### Films that contain calcium: calculated mean nearest-neighbour distance and electron affinity

For 6 films that contain calcium I computed mean nearest-neighbour distance and electron affinity at the PBEsol level in GPAW. The table gives the values.

| crystal | crystal structure | film | mean nearest-neighbour distance (Å) | electron affinity (eV) |
|---|---|---|---|---|
| Ca2SnO4(010) | Pbam | 9.7 Å | 2.12 | 2.5 |
| CaTe(110) | rock salt | 20.0 Å | 3.11 | 3.1 |
| CaF2(111) | fluorite | 15.6 Å | 2.34 | 1.3 |
| CaBr2(001) | Pnnm | 4.3 Å | 2.77 | 2.6 |
| CaBe2As2(11-20) | P-3m1 | 7.7 Å | 2.36 | 2.8 |
| BaCaZr2O6(100) | Imm2 | 8.8 Å | 2.10 | 2.4 |

Sorting by electron affinity shows a tendency: the crystals with a larger electron affinity mostly have a larger mean nearest-neighbour distance. Ca2SnO4(010) and CaF2(111) are an exception. Ca2SnO4(010) has the larger electron affinity (2.5 eV against 1.3 eV). Yet its mean nearest-neighbour distance is smaller, at 2.12 Å against 2.34 Å.